**Crystals of three elements compared by density and mean nearest-neighbour distance**

None of the values in this table are measured. The density and mean nearest-neighbour distance of these 10 crystals of three elements come from PBEsol calculations carried out in VASP. Unlike the other columns, the mean atomic mass needs no calculation, since the formula alone fixes it.

| crystal | structure | density (g/cm³) | mean atomic mass (u) | mean nearest-neighbour distance (Å) |
|---|---|---|---|---|
| Mo2SiN | P4/mmm | 7.7 | 58 | 2.325 |
| Hf3Zn2Au | P-3m1 | 13.3 | 144 | 2.833 |
| Cd5Se2S3 | R3m | 5.2 | 82 | 2.555 |
| GaInAs2 | Pmn2_1 | 5.5 | 84 | 2.493 |
| TiGeO4 | Pmma | 4.6 | 31 | 1.901 |
| Sc5GaAs6 | P4/mmm | 5.2 | 62 | 2.689 |
| ScGa3O6 | R32 | 5.7 | 35 | 1.949 |
| Al3In5P8 | C2/m | 4.9 | 56 | 2.566 |
| Cr2WB3 | Cmcm | 9.9 | 53 | 1.984 |
| ZnCu2P2 | I4/mmm | 5.9 | 51 | 2.387 |

- On the whole, mean atomic mass and mean nearest-neighbour distance move in the same direction here. Crystals with a higher mean atomic mass mostly show a larger mean nearest-neighbour distance.
- A counterexample is GaInAs2, which has a higher mean atomic mass than Sc5GaAs6 (84 u against 62 u) and still a mean nearest-neighbour distance that is smaller (2.493 Å against 2.689 Å).
- The mean nearest-neighbour distance runs from 1.901 Å for TiGeO4 up to 2.833 Å for Hf3Zn2Au.